# Calculated maximum atomic spin moment and gap between filled and empty levels of point defects in crystals that contain selenium

This table covers 6 point defects in crystals that contain selenium. For each crystal it gives the maximum atomic spin moment and gap between filled and empty levels. The values come from calculations with B3LYP, run in VASP 6.6.1. Before these calculations, the structures were relaxed with another method. That method was PBE+D3(BJ).

| crystal | crystal structure | defect | max. spin moment of an atom (μB) | gap between filled and empty levels (eV) |
|---|---|---|---|---|
| Sn2SeS3 | P3m1 | N-doped, cell of 24 atoms | 0.59 | 1.3 |
| HfSe2 | CdI2 type | Nb-doped, cell of 27 atoms | 0.57 | 0.9 |
| Mo2TeSe3 | P3m1 | Br-doped, cell of 24 atoms | 0.36 | 0.0 |
| InSbTeSe2 | R3m | Se-on-Sb antisite, cell of 35 atoms | 0.19 | 0.8 |
| SnSe2 | P6_3mc | In-doped, −3% biaxial strain in the (0001) plane, cell of 24 atoms | 0.11 | 0.0 |
| ScSbTe2Se | Cm | Ge-doped, cell of 30 atoms | 0.08 | 0.5 |

Where the gap between filled and empty levels is larger, the maximum atomic spin moment is usually larger too. Compare Ge-doped ScSbTe2Se with Br-doped Mo2TeSe3. The gap between filled and empty levels is larger for Ge-doped ScSbTe2Se (0.5 eV against 0.0 eV). The maximum atomic spin moment is smaller for Ge-doped ScSbTe2Se (0.08 μB against 0.36 μB). This runs against the tendency.